For 16 crystals that contain indium, the effective hole mass, effective electron mass and formation energy were calculated with PBE, using VASP, and are summarised in the table.

| crystal | hole mass (mₑ) | electron mass (mₑ) | formation energy (eV/atom) |
|---|---|---|---|
| La2InBiO6 (P-6m2) | 1.16 | 0.70 | −2.42 |
| Al3In2As3N8 (Pm) | 1.07 | 0.46 | −0.14 |
| Al3InO6 (R32) | 1.91 | 0.34 | −2.60 |
| Sc3Zn2InO8 (Cm) | 1.05 | 0.33 | −2.51 |
| Sc2Al2GaInN6 (Amm2) | 0.61 | 0.31 | −0.86 |
| YInN2 (P4/nmm) | 0.73 | 0.29 | −0.72 |
| Sc3AlIn2N6 (P3m1) | 0.87 | 0.26 | −0.97 |
| ScInCdO4 (R3m) | 2.26 | 0.24 | −2.07 |
| ScZn3InO6 (R3m) | 1.49 | 0.22 | −1.90 |
| In3ICl2 (P-6m2) | 0.27 | 0.21 | −0.72 |
| In2HgSe4 (I-4) | 0.21 | 0.09 | −0.46 |
| ZnIn4HgS8 (F-43m) | 1.06 | 0.08 | −0.52 |
| AlIn4P5 (R3m) | 0.16 | 0.07 | −0.29 |
| Ga3In2AsP4 (Imm2) | 0.13 | 0.05 | −0.31 |
| Ga2InAsP2 (Imm2) | 0.11 | 0.04 | −0.32 |
| Al3GaIn2As6 (Cm) | 0.11 | 0.04 | −0.37 |

For Al3In2As3N8, a formation energy of −0.14 eV/atom is obtained, the highest in the table. The lowest, −2.60 eV/atom, is obtained for Al3InO6. Crystals with a higher formation energy tend to have a smaller effective hole mass, though not without exceptions. The tendency does not hold for Al3In2As3N8 compared with In3ICl2. With formation energy values of −0.14 eV/atom and −0.72 eV/atom, their effective hole masses are 1.07 mₑ and 0.27 mₑ, so the effective hole mass of Al3In2As3N8 is larger.

Calculations of this kind do not show whether all of these crystals can be made, and some of them exist only on paper.